## Crystals of space group P-1 that contain indium: band gaps

The band gaps given here for 8 crystals of space group P-1 that contain indium are computed values. They come from PBEsol calculations carried out with Quantum ESPRESSO. The mean atomic mass is not a calculated result. It follows directly from the chemical formula.

```
crystal         band gap (eV)  mean atomic mass (u)
Al3In2                  0.000                 62.12
La4ScIn3O12             3.447                 56.85
ZnAl3In                 0.000                 52.23
La4Sc3InO12             4.059                 49.87
In2PO5                  2.246                 42.58
Sc6Al3GaIn2N12          1.313                 34.09
Sc6Al3Ga2InN12          1.211                 32.21
Sc6Al4GaInN12           1.068                 30.43
```

Splitting the table helps here. The 3 crystals that contain oxygen average 3.251 eV in band gap, and the rest average 0.718 eV. The data give no sign of a systematic connection between mean atomic mass and band gap.